For 7 crystals of space group I4/mmm that contain arsenic, we calculated the maximum atomic spin moments with r2SCAN in VASP, and the results are collected below. Structures were not relaxed in these runs but taken from a prior relaxation with PBE. The column for mean atomic mass is derived from the formula alone and is not a calculated result.

| crystal | max. spin moment of an atom (μB) | mean atomic mass (u) |
|---|---|---|
| EuFe2As2 | 6.46 | 82.7 |
| EuCo2As2 | 6.46 | 83.9 |
| EuNi2As2 | 6.44 | 83.8 |
| BaMn2As2 | 3.34 | 79.4 |
| CaCo2As2 | 0.88 | 61.6 |
| SrCo2As2 | 0.70 | 71.1 |
| BaCo2As2 | 0.66 | 81.0 |

In CaCo2As2 0.88 μB, SrCo2As2 0.70 μB, BaCo2As2 0.66 μB, where only one element moves down its group of the periodic table, the maximum atomic spin moment goes down each time. There is a general tendency here: where the mean atomic mass is higher, the maximum atomic spin moment is usually larger as well.

One exception is BaCo2As2 against CaCo2As2: BaCo2As2 has the higher mean atomic mass (81.0 u against 61.6 u), yet its maximum atomic spin moment is smaller, at 0.66 μB compared with 0.88 μB. Averaged over the 3 entries that contain europium, the maximum atomic spin moment comes to 6.45 μB, against 1.40 μB for the remaining crystals.